I calculated the minimum optical phonon frequency and density for 9 crystals that contain indium with PBE, using the unnamed code, and put the results in the table below.

```
crystal            min. optical phonon at Γ (cm⁻¹)  density (g/cm³)
Sc2Ga3InN6 (Cm)                             -153.2            5.972
InAuO (Cmme)                                 -27.9            8.404
InTlP2 (R3m)                                  43.1            5.757
Ga3In2Sb5 (C2)                                53.4            5.358
In2S3 (R-3c)                                  58.9            4.719
LaInCu2O4 (C2/m)                              70.4            5.636
In2SiGeO7 (Cm)                                95.3            5.174
Sc4Al3InN8 (C2/m)                            109.3            4.780
Al3InO6 (R3)                                 169.2            4.978
```

Al3InO6 has the highest minimum optical phonon frequency in the table (169.2 cm⁻¹), and Sc2Ga3InN6 has the lowest minimum optical phonon frequency (-153.2 cm⁻¹). The minimum optical phonon frequency and the density tend to move in opposite directions here. Where the minimum optical phonon frequency is higher, the density is usually lower. In2SiGeO7 doesn't fit that tendency. Its minimum optical phonon frequency is higher than that of In2S3 (95.3 cm⁻¹ against 58.9 cm⁻¹), yet its density is higher (5.174 g/cm³ against 4.719 g/cm³). With PBE, volumes are usually a bit larger than measured ones, and densities correspondingly a bit low. Quick note on reading the table: a negative frequency there is really an imaginary one, and it means the structure is not stable in this form. Whether each of these crystals can actually be made isn't something these calculations reveal, and some of them exist only on paper.